The table collects r2SCAN results from VASP 6.6.1 for the change in volume per atom and distance to the site's neighbours of 10 point defects in crystals that contain bismuth.

```
crystal,crystal structure,defect,change in volume (%),mean distance to neighbours (Å)
RbBi2,cubic Laves,"K-doped, cell of 24 atoms",-0.391,4.01
Ba10Al10InBi,Pmm2,10% Y,-1.829,3.94
LiBi,P4/mmm,6.25% Zn,0.042,3.23
KBi2,cubic Laves,"Ag-doped, cell of 24 atoms",-2.249,3.18
GaInBi2,R-3m,"Cd-doped, cell of 28 atoms",-0.445,3.10
KZnBi,P4/nmm,25% Ga,2.560,2.91
AlInBiP,Pm,"Te-doped, cell of 32 atoms",0.089,2.86
Rh2Bi,antifluorite,"Al-doped, cell of 24 atoms",-2.550,2.51
InBBiAs,R3m,14.3% Se,-0.844,2.39
Na3BiO4,P2/c,"Zr-doped, cell of 32 atoms",-0.012,2.12
```

No consistent trend links the change in volume per atom to the distance to the site's neighbours among the crystals listed. With 2.560 %, KZnBi with 25% Ga tops the table in change in volume per atom, and Al-doped Rh2Bi comes last with −2.550 %.